Results for crystals with the spinel structure: net spin moments per atom

The table lists the net spin moments per atom of 8 crystals with the spinel structure, calculated with LDA in VASP 6.6.1. All calculations use structures previously relaxed with PBEsol. The mean atomic mass column is derived from each formula rather than computed.

<table>
<tr><th>crystal</th><th>mean atomic mass (u)</th><th>net moment per atom (μB)</th></tr>
<tr><td>LiV2O4</td><td>25</td><td>0.250</td></tr>
<tr><td>Ga2CuO4</td><td>38</td><td>0.144</td></tr>
<tr><td>Co2SiO4</td><td>30</td><td>0.857</td></tr>
<tr><td>CoRh2O4</td><td>47</td><td>0.429</td></tr>
<tr><td>In2CuO4</td><td>51</td><td>0.144</td></tr>
<tr><td>Al2CuO4</td><td>26</td><td>0.144</td></tr>
<tr><td>Ni2CuO4</td><td>35</td><td>0.000</td></tr>
<tr><td>Ti2FeS4</td><td>40</td><td>0.001</td></tr>
</table>

Of all entries, Co2SiO4 reaches the largest net spin moment per atom (0.857 μB) and Ni2CuO4 the smallest (0.000 μB). Sorting by the mean atomic mass leaves the net spin moment per atom without a clear pattern. Of the crystals listed, 4 contain copper. Their mean net spin moment per atom is 0.108 μB, while that of the others is 0.384 μB.